Films that contain oxygen, calculated minimum direct gap and electron affinity

The table below lists minimum direct gap and electron affinity for 16 films that contain oxygen, calculated with HSE06@PBE in GPAW. Before the calculations, each structure was relaxed with PBEsol.

```
crystal        crystal structure                     film  minimum direct gap (eV)  electron affinity (eV)
Sr2PdO3(001)                   –  13 Å, Sr at the surface                     2.24                     2.0
Ba2PbO4(001)              I4/mmm                   19.9 Å                     2.88                     2.5
AlBiO3(11-20)                R3c                    8.0 Å                     3.39                     3.3
BaO(001)               rock salt                   11.2 Å                     3.46                     0.9
MgZnO2(010)               Pmc2_1                   11.2 Å                     3.50                     3.2
Ta2O5(010)                  Cmmm                   13.0 Å                     3.81                     4.0
SrO(001)               rock salt                   12.8 Å                     3.84                     1.0
In2Si2O7(110)               C2/m                    5.2 Å                     4.05                     4.7
GeO2(100)               P4_2/mnm                    4.4 Å                     4.41                     5.7
SiGeO4(001)                   C2                   19.0 Å                     4.74                     5.0
ZrO2(001)               P4_2/mnm                    8.1 Å                     5.00                     1.4
SiO2(0001)                P3_121                    7.3 Å                     5.56                     4.3
Al2Si2O7(001)               C2/c                    4.4 Å                     5.57                     2.1
LuNbO4(110)             I4_1/amd                   10.1 Å                     5.78                     2.9
Lu2Si2O7(110)               C2/m                   15.8 Å                     5.95                     2.1
ZrHfO4(010)               P2_1/c                    4.8 Å                     6.08                     2.8
```

Of all entries, GeO2(100) shows the largest electron affinity and BaO(001) the smallest: 5.7 eV against 0.9 eV. In this table, electron affinity and minimum direct gap show no clear relation.